Using VASP and the PBEsol method, we computed the elastic constant C12 and density for 12 crystals that contain gallium, and the table gathers them in one place. The mean atomic mass in the table is not a result of the calculations. It follows directly from the chemical formula.

| crystal | mean atomic mass (u) | C12 (GPa) | density (g/cm³) |
|---|---|---|---|
| SrTiGaIr (F-43m) | 99.4 | 94.3 | 9.382 |
| TiGaFeCo (F-43m) | 58.1 | 141.2 | 8.204 |
| Ga3InSb4 (P-43m) | 101.4 | 36.2 | 5.598 |
| AlGa3Bi4 (P-43m) | 134.0 | 32.6 | 6.994 |
| Ga2Cd3O6 (R3m) | 52.1 | 124.9 | 6.534 |
| ScAlGaBiO6 (R3) | 44.7 | 152.0 | 6.833 |
| GaCdAsSe (R3m) | 84.0 | 38.1 | 5.534 |
| Ga2BiP (I-42d) | 94.8 | 41.4 | 6.283 |
| Ga4C3 (R-3m) | 45.0 | 107.7 | 6.098 |
| Ga4PN3 (P-43m) | 44.0 | 111.2 | 5.480 |
| Y2GaN3 (P3m1) | 48.3 | 88.8 | 5.099 |
| Ga2CO (P3m1) | 41.9 | 140.2 | 5.638 |

On the whole, the mean atomic mass and the elastic constant C12 move in opposite directions: where the mean atomic mass is higher, the elastic constant C12 is usually lower. One exception is TiGaFeCo. Its mean atomic mass of 58.1 u is higher than the 45.0 u of Ga4C3, but its elastic constant C12, at 141.2 GPa, is higher than that of Ga4C3, at 107.7 GPa. The elastic constant C12 ranges from 32.6 GPa for AlGa3Bi4 up to 152.0 GPa for ScAlGaBiO6. On average, the elastic constant C12 is 139.0 GPa for the 3 crystals that contain oxygen and 76.8 GPa for the remaining ones.